**A table of substitution energy and gap between filled and empty levels for sulfur-doped crystals that contain selenium**

The values in the table below are the substitution energy and gap between filled and empty levels of 18 sulfur-doped crystals that contain selenium, calculated with r2SCAN using VASP.

```json
[
  {"crystal": "HgSe", "crystal structure": "zinc blende", "defect": "S-doped, cell of 54 atoms", "substitution energy (eV)": 0.12, "gap between filled and empty levels (eV)": 0.00},
  {"crystal": "PbSe2", "crystal structure": "I4/mcm", "defect": "S-doped, cell of 24 atoms", "substitution energy (eV)": 0.06, "gap between filled and empty levels (eV)": 0.05},
  {"crystal": "InCuSe2", "crystal structure": "I-42d", "defect": "S-doped, cell of 32 atoms", "substitution energy (eV)": -0.14, "gap between filled and empty levels (eV)": 0.07},
  {"crystal": "CdCuAgSnSe4", "crystal structure": "I-4", "defect": "S-doped, cell of 40 atoms", "substitution energy (eV)": -0.10, "gap between filled and empty levels (eV)": 0.03},
  {"crystal": "SrSe", "crystal structure": "rock salt", "defect": "S-doped, cell of 32 atoms", "substitution energy (eV)": -0.12, "gap between filled and empty levels (eV)": 2.66},
  {"crystal": "Ga2HgSe4", "crystal structure": "I-4", "defect": "S-doped, cell of 35 atoms", "substitution energy (eV)": -0.10, "gap between filled and empty levels (eV)": 1.40},
  {"crystal": "Zn4TeSe3", "crystal structure": "P-43m", "defect": "S-doped, cell of 32 atoms", "substitution energy (eV)": -0.93, "gap between filled and empty levels (eV)": 1.70},
  {"crystal": "K3BaSe2Cl", "crystal structure": "P4/mmm", "defect": "S-doped, cell of 28 atoms", "substitution energy (eV)": 2.38, "gap between filled and empty levels (eV)": 0.00},
  {"crystal": "Hg4Te3Se", "crystal structure": "P-43m", "defect": "S-doped, cell of 32 atoms", "substitution energy (eV)": 0.20, "gap between filled and empty levels (eV)": 0.00},
  {"crystal": "MnCdSe2", "crystal structure": "Cm", "defect": "S-doped, cell of 32 atoms", "substitution energy (eV)": -0.17, "gap between filled and empty levels (eV)": 1.44},
  {"crystal": "CdSe", "crystal structure": "rock salt", "defect": "S-doped, cell of 54 atoms", "substitution energy (eV)": -0.08, "gap between filled and empty levels (eV)": 0.02},
  {"crystal": "MgCu2SiSe4", "crystal structure": "Pmn2_1", "defect": "S-doped, cell of 32 atoms", "substitution energy (eV)": -0.39, "gap between filled and empty levels (eV)": 1.39},
  {"crystal": "Hg3Te2Se", "crystal structure": "I-4m2", "defect": "S-doped, cell of 30 atoms", "substitution energy (eV)": 0.18, "gap between filled and empty levels (eV)": 0.00},
  {"crystal": "Cd3TeSe2", "crystal structure": "P3m1", "defect": "S-doped, cell of 54 atoms", "substitution energy (eV)": 0.01, "gap between filled and empty levels (eV)": 0.54},
  {"crystal": "Cu3PSe4", "crystal structure": "Pmn2_1", "defect": "S-doped, cell of 32 atoms", "substitution energy (eV)": -0.25, "gap between filled and empty levels (eV)": 0.40},
  {"crystal": "GeSn2Te2Se", "crystal structure": "P3m1", "defect": "S-doped, cell of 24 atoms", "substitution energy (eV)": -0.27, "gap between filled and empty levels (eV)": 0.32},
  {"crystal": "ZrSe2", "crystal structure": "Pca2_1", "defect": "S-doped, cell of 24 atoms", "substitution energy (eV)": -0.36, "gap between filled and empty levels (eV)": 0.91},
  {"crystal": "Al3CuP2Se2", "crystal structure": "P-4m2", "defect": "S-doped, cell of 32 atoms", "substitution energy (eV)": 0.67, "gap between filled and empty levels (eV)": 0.00}
]
```

The substitution energy ranges from -0.93 eV for S-doped Zn4TeSe3 up to 2.38 eV for S-doped K3BaSe2Cl. The substitution energy tends to move opposite to the gap between filled and empty levels, in the sense that crystals whose gap between filled and empty levels is larger mostly have a lower substitution energy. Not every pair fits, though. S-doped SrSe has a gap between filled and empty levels of 2.66 eV and S-doped ZrSe2 one of 0.91 eV, so S-doped SrSe is the one with the larger gap between filled and empty levels, and still its substitution energy of -0.12 eV is higher than the -0.36 eV of S-doped ZrSe2.

The defects considered are neutral, and the energies are for exchanging atoms with the pure elements.